The table lists the maximum shift of a host atom and defect formation energy of 11 nitrogen interstitials, calculated with PET-OMat-S in UPET.

| crystal | crystal structure | defect | max. shift of a host atom (Å) | defect formation energy (eV) |
|---|---|---|---|---|
| Ta4ZnSiC2 | P-6m2 | N interstitial, cell of 33 atoms | 0.13 | -0.413 |
| Zr3CN | R3c | N interstitial, cell of 31 atoms | 0.15 | -3.341 |
| MnPt5P | P4/mmm | N interstitial, cell of 29 atoms | 0.16 | 2.455 |
| Sc2AlGaN4 | P3m1 | N interstitial, cell of 33 atoms | 0.22 | 2.537 |
| Cu3Sn | P6_3/mmc | N interstitial, cell of 25 atoms | 0.25 | 2.116 |
| Ba5Si3 | P4/ncc | N interstitial, cell of 33 atoms | 0.33 | -0.958 |
| Zr2InC | P6_3/mmc | N interstitial, cell of 33 atoms | 0.40 | -0.377 |
| SiGe2Sn3N8 | Imm2 | N interstitial, cell of 29 atoms | 0.49 | 2.798 |
| Si3Ge3N8 | Imm2 | N interstitial, cell of 29 atoms | 0.52 | 4.403 |
| Mg2SiSnN4 | I-4 | N interstitial, cell of 33 atoms | 0.77 | 3.309 |
| Ag5Pb2O6 | P-31m | N interstitial, cell of 27 atoms | 1.29 | 2.537 |

The maximum shift of a host atom ranges from 0.13 Å for the N interstitial in Ta4ZnSiC2 to 1.29 Å for the N interstitial in Ag5Pb2O6. In most cases, a crystal whose maximum shift of a host atom is larger also has a higher defect formation energy. An exception: the N interstitial in Ba5Si3, with a larger maximum shift of a host atom than the N interstitial in MnPt5P (0.33 Å against 0.16 Å), has a defect formation energy of -0.958 eV, which is lower than the 2.455 eV of the N interstitial in MnPt5P.

The defects considered carry no charge, and the reference for exchanged atoms is the pure elements.